Calculated defect formation energy, maximum shift of a host atom and density of states near the Fermi level of oxygen interstitials in crystals that contain sulfur

The table lists the defect formation energy, maximum shift of a host atom and density of states near the Fermi level of 6 oxygen interstitials in crystals that contain sulfur. All values were calculated with PBE+D3(BJ) in VASP 6.6.1.

```
crystal	crystal structure	defect	defect formation energy (eV)	max. shift of a host atom (Å)	DOS within 0.4 eV of the Fermi level (states/eV per atom)
TaS2	R-3m	O interstitial, cell of 25 atoms	0.23	0.7	0.41
NbWS4	P-6m2	O interstitial, cell of 25 atoms	-0.27	0.3	0.29
NbWSeS3	P3m1	O interstitial, cell of 25 atoms	-0.30	0.7	0.23
NbMoS4	P-6m2	O interstitial, cell of 25 atoms	-0.33	1.1	0.22
TaW3Se4S4	P3m1	O interstitial, cell of 37 atoms	-0.66	1.4	0.20
NbMoSe2S2	P3m1	O interstitial, −0.8% biaxial strain in the (0001) plane, cell of 25 atoms	-0.80	0.5	0.24
```

The O interstitial in TaW3Se4S4 has the largest maximum shift of a host atom, at 1.4 Å, and the O interstitial in NbWS4 the smallest, at 0.3 Å. The density of states near the Fermi level tends to fall as the maximum shift of a host atom rises. The O interstitial in TaS2 and the O interstitial in NbMoSe2S2 go against this tendency. The maximum shift of a host atom of the O interstitial in TaS2 is larger (0.7 Å against 0.5 Å), yet its density of states near the Fermi level is higher (0.41 states/eV per atom against 0.24 states/eV per atom).